### Table of density of states near the Fermi level, mean nearest-neighbour distance and density for crystals that contain molybdenum

The table lists the density of states near the Fermi level, mean nearest-neighbour distance and density of 13 crystals that contain molybdenum, calculated with r2SCAN+SOC in the unnamed plane-wave code.

| crystal | DOS within 0.2 eV of the Fermi level (states/eV per atom) | mean nearest-neighbour distance (Å) | density (g/cm³) |
|---|---|---|---|
| Pd5Mo (P-62m) | 0.928 | 2.735 | 11.71 |
| CuMo (P4/mmm) | 0.678 | 2.572 | 9.76 |
| Zr3MoSi2 (Fmm2) | 0.601 | 2.692 | 6.61 |
| ZrMo3N4 (Cmmm) | 0.551 | 2.154 | 8.60 |
| VMo7 (P4/mmm) | 0.531 | 2.707 | 9.78 |
| VMo2 (I4/mmm) | 0.482 | 2.671 | 9.11 |
| VMoN (Imma) | 0.459 | 2.023 | 7.97 |
| AlWMo2 (P4_2/mmc) | 0.426 | 2.546 | 11.00 |
| TaAlMoC (P6_3mc) | 0.395 | 2.292 | 9.54 |
| WMoSiN (Pmm2) | 0.388 | 2.265 | 10.47 |
| HfTaMoC3 (Imm2) | 0.375 | 2.223 | 12.11 |
| VMo2SiC4 (P3m1) | 0.359 | 1.958 | 5.59 |
| TaMo3N4 (P-3m1) | 0.347 | 2.166 | 10.71 |

On the whole, the density of states near the Fermi level is higher where the mean nearest-neighbour distance is larger. Compare AlWMo2 with ZrMo3N4. The mean nearest-neighbour distance of AlWMo2 is larger (2.546 Å against 2.154 Å), while its density of states near the Fermi level is lower (0.426 states/eV per atom against 0.551 states/eV per atom). Likewise, VMo7 does not fit the pattern when set beside CuMo. Its mean nearest-neighbour distance is larger (2.707 Å against 2.572 Å), yet the density of states near the Fermi level of VMo7 is lower than that of CuMo, 0.531 states/eV per atom against 0.678 states/eV per atom. Grouping the crystals helps here: the 3 that contain tantalum have a mean density of states near the Fermi level of 0.372 states/eV per atom, the rest a mean of 0.540 states/eV per atom. Although Pd5Mo and VMo7 match closely in mean nearest-neighbour distance, at 2.735 Å and 2.707 Å, their density of states near the Fermi level is clearly different, 0.928 states/eV per atom against 0.531 states/eV per atom. For the density of states near the Fermi level, the extremes are Pd5Mo at 0.928 states/eV per atom and TaMo3N4 at 0.347 states/eV per atom.